The volume per atom, band gap, formation energy and density of crystals that contain selenium

The following table summarises calculated volume per atom, band gap, formation energy and density for 13 crystals that contain selenium, obtained with PBE in VASP 6.6.1.

| crystal | structure | volume per atom (Å³) | band gap (eV) | formation energy (eV/atom) | density (g/cm³) |
|---|---|---|---|---|---|
| Cd6Se5S | C2/m | 23.25 | 0.00 | -0.47 | 6.556 |
| KNaLi2Se2 | P4mm | 23.00 | 2.14 | -1.18 | 2.815 |
| Cd7Te2Se2S3 | Imm2 | 29.79 | 0.35 | -0.56 | 5.161 |
| MgMnSe2 | P-4m2 | 25.78 | 2.03 | -0.86 | 3.820 |
| Zn2Cd5HgSe8 | P3m1 | 28.39 | 0.16 | -0.57 | 5.576 |
| Si2SeS3 | C2 | 24.23 | 2.87 | -0.57 | 2.642 |
| Zn4SeO3 | Amm2 | 15.40 | 0.00 | -1.09 | 5.236 |
| InAuSe | P4/mmm | 28.96 | 0.00 | 0.09 | 7.468 |
| Zn4Se3O | Amm2 | 21.36 | 0.00 | -0.74 | 4.999 |
| CaSnSeO2 | Amm2 | 18.15 | 0.00 | -1.43 | 4.936 |
| HgPb3Se4 | R-3m | 28.55 | 0.39 | -0.43 | 8.273 |
| Be2SeS | P-4m2 | 15.90 | 2.51 | -0.91 | 3.369 |
| Cd4TeSe3 | Amm2 | 31.37 | 0.24 | -0.57 | 5.387 |

In these crystals, a larger volume per atom generally goes along with a higher formation energy. A counterexample is provided by Zn2Cd5HgSe8, whose volume per atom of 28.39 Å³ is larger than the 23.25 Å³ of Cd6Se5S, while its formation energy of -0.57 eV/atom is lower than that of Cd6Se5S, which is -0.47 eV/atom. Although the volume per atom of Cd6Se5S (23.25 Å³) is close to that of KNaLi2Se2 (23.00 Å³), the formation energy is -0.47 eV/atom for the one and -1.18 eV/atom for the other. The 3 crystals that contain oxygen have a mean volume per atom of 18.30 Å³, while the mean for the remaining crystals is 25.92 Å³. The volume per atom ranges from 15.40 Å³ for Zn4SeO3 to 31.37 Å³ for Cd4TeSe3.